For 16 crystals that contain indium I have put together the formation energy and volume per atom below. None of these numbers are measured. They come from PBE calculations run in VASP. Only the mean atomic mass is not a calculated value here. It is taken from the formula of each crystal.

| crystal | structure | formation energy (eV/atom) | volume per atom (Å³) | mean atomic mass (u) |
|---|---|---|---|---|
| ScGa2InN4 | R3m | −0.34 | 11.05 | 44.41 |
| Al2GaInN4 | R3m | −0.70 | 12.21 | 36.82 |
| Sc4AlInRu2 | Pmmm | −0.56 | 18.89 | 65.47 |
| MnIn5Rh2 | P-1 | −0.15 | 19.67 | 104.36 |
| InAgO | C2/m | −0.34 | 20.46 | 79.56 |
| InAuPdSn | P3m1 | −0.35 | 21.89 | 134.23 |
| In2Au3Bi | C2/m | −0.05 | 23.63 | 171.59 |
| In5As2P2N | R3m | −0.05 | 25.49 | 79.99 |
| AlIn3SbP3 | Pmm2 | −0.24 | 27.19 | 73.27 |
| AlIn3As4 | Amm2 | −0.28 | 27.99 | 83.89 |
| Ga2In2SbAs3 | R3m | −0.20 | 28.32 | 89.45 |
| InTe | NiAs type | −0.28 | 31.45 | 121.21 |
| InAu2Sb3 | P3m1 | 0.06 | 31.85 | 145.67 |
| InBi | NiAs type | 0.08 | 31.89 | 161.90 |
| GaIn2Sb3 | P3m1 | −0.12 | 34.39 | 110.77 |
| AlIn6Sb7 | Cm | −0.13 | 35.51 | 112.02 |

InBi has the highest formation energy in the table, at 0.08 eV/atom. The lowest formation energy belongs to Al2GaInN4, at −0.70 eV/atom. On the whole, the formation energy goes up with the volume per atom: where the volume per atom is larger, the formation energy is mostly higher too. Compare InTe with In2Au3Bi: the volume per atom is 31.45 Å³ for InTe and 23.63 Å³ for In2Au3Bi, so InTe has the larger volume per atom. Even so, its formation energy of −0.28 eV/atom is lower than the −0.05 eV/atom of In2Au3Bi. Among the 5 crystals that contain aluminium, the formation energy averages −0.38 eV/atom, while the other crystals average −0.16 eV/atom.